Calculated formation energy, volume per atom and density of crystals of space group I-4m2 that contain platinum

For each of 10 crystals of space group I-4m2 that contain platinum, the table gives formation energy, volume per atom and density. The values come from calculations with SevenNet-l3i5, carried out in SevenNet.

| crystal | formation energy (eV/atom) | volume per atom (Å³) | density (g/cm³) |
|---|---|---|---|
| PrGa3Pt | -0.7317 | 19.6 | 9.2 |
| CoNiPt2 | -0.1038 | 13.5 | 15.6 |
| CoCuPt2 | -0.0843 | 13.7 | 15.6 |
| CeGa3Pt | -0.6891 | 19.3 | 9.4 |
| CuPtTeS | 0.0261 | 18.7 | 9.3 |
| YGa3Pt | -0.6920 | 18.7 | 8.8 |
| NiPtGe | -0.2886 | 15.5 | 11.7 |
| Co2PtIr | -0.0421 | 13.0 | 16.1 |
| SmGa3Pt | -0.7206 | 19.0 | 9.7 |
| AlCuPt2 | -0.5985 | 14.4 | 13.8 |

Crystals with a higher formation energy tend to have a smaller volume per atom. An exception is CuPtTeS: its formation energy is higher than that of CoNiPt2 (0.0261 eV/atom against -0.1038 eV/atom), but its volume per atom is larger (18.7 Å³ against 13.5 Å³). The formation energy is highest for CuPtTeS (0.0261 eV/atom) and lowest for PrGa3Pt (-0.7317 eV/atom).